### Crystals of space group I-42m that contain sulfur compared by density, minimum direct gap, lattice parameter a and formation energy

The table lists density, minimum direct gap, lattice parameter a and formation energy for 9 crystals of space group I-42m that contain sulfur. All values were calculated with PBEsol in the unnamed code.

```
crystal,density (g/cm³),minimum direct gap (eV),a (Å),formation energy (eV/atom)
Mg2InCuS4,3.4,1.12,5.580,-0.957
MgCu2SiS4,3.5,1.64,5.375,-0.753
Be2InCuS4,3.9,1.63,5.112,-0.767
Mg2GaAuS4,4.3,1.47,5.647,-0.909
GaCu2BS4,4.4,0.67,4.981,-0.490
TiCdCu2S4,4.4,0.81,5.437,-0.730
Zn2InCuS4,4.5,0.78,5.420,-0.670
NbCu3S4,4.7,0.47,5.268,-0.549
TaCu3S4,5.7,0.72,5.271,-0.551
```

Mg2GaAuS4 has the largest lattice parameter a in the table, 5.647 Å. GaCu2BS4 has the smallest lattice parameter a, 4.981 Å. Where the lattice parameter a is larger, the formation energy is mostly lower. Zn2InCuS4 breaks the tendency. With 5.420 Å, its lattice parameter a is larger than the 5.112 Å of Be2InCuS4. Its formation energy of -0.670 eV/atom is higher than the -0.767 eV/atom of Be2InCuS4. The mean lattice parameter a is 5.534 Å for the 3 crystals that contain magnesium, and 5.248 Å for the rest.